Density and volume per atom for a set of crystals of space group P4/nmm

This section collects density and volume per atom for 10 crystals of space group P4/nmm. The values are results of SCAN calculations carried out with VASP. The mean atomic mass requires no calculation of the crystal. It is obtained from the formula alone.

| crystal | density (g/cm³) | volume per atom (Å³) | mean atomic mass (u) |
|---|---|---|---|
| TaPt | 19.17 | 16.3 | 188.0 |
| TiTa | 11.00 | 17.3 | 114.4 |
| ZrTaSi | 9.25 | 18.0 | 100.1 |
| TaVSi | 9.44 | 15.2 | 86.7 |
| NiPdGe | 9.87 | 13.3 | 79.2 |
| CsLiSe | 4.18 | 29.0 | 72.9 |
| RbLiSe | 3.59 | 26.4 | 57.1 |
| TiCu | 6.65 | 13.9 | 55.7 |
| KLiSe | 2.86 | 24.2 | 41.7 |
| TiVC | 5.30 | 11.6 | 36.9 |

The mean atomic mass and the density tend to rise together: a higher mean atomic mass usually comes with a higher density. Against this trend, ZrTaSi has a higher mean atomic mass than NiPdGe (100.1 u versus 79.2 u), and still the density of ZrTaSi is lower: 9.25 g/cm³ against 9.87 g/cm³. Although the atoms of ZrTaSi are heavier than those of NiPdGe, ZrTaSi is the less dense of the two. This follows from the volume per atom, which is 18.0 Å³ for ZrTaSi and 13.3 Å³ for NiPdGe. Since density is mean atomic mass over volume per atom, the larger volume outweighs the heavier atoms. The density ranges from 2.86 g/cm³ for KLiSe to 19.17 g/cm³ for TaPt. The 4 crystals that contain tantalum have a mean density of 12.21 g/cm³, the others one of 5.41 g/cm³.